# Crystals of space group R-3m: formation energy and Young's modulus

Below are formation energy and Young's modulus for 8 crystals of space group R-3m. Every value is a calculated result. The calculations used MACE-MPA-0 and were run in MACE.

```
crystal	formation energy (eV/atom)	Young's modulus (GPa)
AlNiCu2	-0.01	151.8
MgZnSe2	-0.82	81.2
YInN2	-0.73	183.0
Co2Ni3Si10	-0.42	162.4
MgZnO2	-2.13	197.6
Sc5Ga2N7	-1.41	303.3
Y2ScGaN4	-1.30	223.8
In2Fe3Mo3	0.30	68.8
```

- The formation energy ranges from -2.13 eV/atom for MgZnO2 to 0.30 eV/atom for In2Fe3Mo3.
- As a rule, the formation energy is lower in crystals whose Young's modulus is higher.
- Compare Co2Ni3Si10 with MgZnSe2. The Young's modulus is 162.4 GPa for Co2Ni3Si10 and 81.2 GPa for MgZnSe2, so it is higher for Co2Ni3Si10. The formation energy is -0.42 eV/atom for Co2Ni3Si10 and -0.82 eV/atom for MgZnSe2, which is higher for Co2Ni3Si10.